Data on films with (001) faces: electron affinity, ionisation energy and minimum direct gap

The values in this table are calculated electron affinity, ionisation energy and minimum direct gap for 17 films with (001) faces, obtained with PBE as implemented in SIESTA 5.4.2. All calculations use crystal structures relaxed previously with PBEsol.

```
crystal         crystal structure                   film  electron affinity (eV)  ionisation energy (eV)  minimum direct gap (eV)
Si3Ge2(001)                  C2/m       10.6 Å, H-capped                     3.6                     4.7                    1.134
Na2CdSnS4(001)              I-42m                 16.4 Å                     5.5                     6.1                    0.608
ZrO2(001)                P4_2/mnm                  8.1 Å                     2.0                     4.9                    3.015
RuWO4(001)                P-42_1m                 11.3 Å                     5.0                     5.2                    0.206
HfTiO4(001)                  P2_1                 10.2 Å                     1.1                     3.9                    2.785
ZnSnO3(001)                  C2/m                 22.6 Å                     5.8                     7.5                    1.763
Na4SnS4(001)              P-42_1c                 13.9 Å                     3.5                     5.6                    2.171
LaScO3(001)                  Pnma                 11.3 Å                     1.7                     5.3                    3.657
ZrS2(001)                  P2_1/c                 15.6 Å                     4.4                     5.3                    1.056
Al2O3(001)                   C2/m                 10.9 Å                     3.8                     6.6                    2.829
Zn3W3S4O8(001)                  –  7 Å, S at the surface                     4.9                     6.8                    1.912
KNa2SbS4(001)               I-42m                  7.8 Å                     3.5                     6.0                    2.444
BaLa2ZrO6(001)             P2_1/c                  6.0 Å                     1.3                     4.4                    3.061
Al4GeO8(001)                 C2/m                  7.6 Å                     4.8                     6.6                    1.786
TiGeO4(001)               P-42_1m                 17.6 Å                     3.9                     5.4                    1.434
ScAlN2(001)              I4_1/amd                  8.3 Å                     2.4                     3.7                    1.286
ZrGeO4(001)                I4_1/a                  5.3 Å                     3.6                     7.2                    3.666
```

The largest electron affinity in the table belongs to ZnSnO3(001), at 5.8 eV, and the smallest to HfTiO4(001), at 1.1 eV. A higher ionisation energy is, as a rule, accompanied by a larger electron affinity. ZrGeO4(001) departs from this pattern relative to RuWO4(001). Its ionisation energy is higher, 7.2 eV against 5.2 eV, while its electron affinity is smaller, 3.6 eV against 5.0 eV.